Table of density and Debye temperature for crystals of space group P4/mmm that contain indium

We calculated the density and Debye temperature of 7 crystals of space group P4/mmm that contain indium with MACE-MPA-0, using MACE, and collected the results in this table.

```
crystal    density (g/cm³)  elastic Debye temperature (K)
GaInSb2                6.7                            186
GaInP2                 5.4                            348
GaInAs2                6.5                            257
Sr2TaInO6              6.6                            458
In2Ag3Sn               8.6                             91
ZrZn2In                7.6                            353
InNi6Sn                9.4                            401
```

In this table, the density and the Debye temperature don't seem to be related in any clear way. On average, the density is 6.2 g/cm³ for the 3 crystals that contain gallium and 8.1 g/cm³ for the rest.